Here we give the densities of states near the Fermi level for 8 crystals that contain niobium. These are calculated values, obtained with PBEsol in SIESTA 5.4.2. The atomic positions and cell shapes had already been relaxed with PBE, not with the method used for these calculations. The mean atomic mass depends only on the formula, so it is not a result of the calculations.

| crystal | DOS within 0.2 eV of the Fermi level (states/eV per atom) | mean atomic mass (u) |
|---|---|---|
| Ca2TiNbO6 (P4/mmm) | 0.2 | 31.7 |
| Nb3Ru2N5 (R-3m) | 0.3 | 55.1 |
| ZrNb3C4 (R-3m) | 0.3 | 52.2 |
| K2TaNbS6 (P4/mmm) | 0.4 | 54.4 |
| Nb2WMo2 (Fmm2) | 0.6 | 112.3 |
| HfNbO4 (P-4m2) | 0.6 | 55.9 |
| NbNi2Ge (Pmmn) | 0.9 | 70.7 |
| Hf2Nb3 (Fmmm) | 1.6 | 127.1 |

Where the density of states near the Fermi level is higher, the mean atomic mass is usually higher too. K2TaNbS6 goes against the trend when set beside Nb3Ru2N5. Its density of states near the Fermi level is higher, 0.4 states/eV per atom against 0.3 states/eV per atom, while its mean atomic mass is lower, 54.4 u against 55.1 u. At the two ends of the density of states near the Fermi level range stand Hf2Nb3, at the top with 1.6 states/eV per atom, and Ca2TiNbO6, at the bottom with 0.2 states/eV per atom.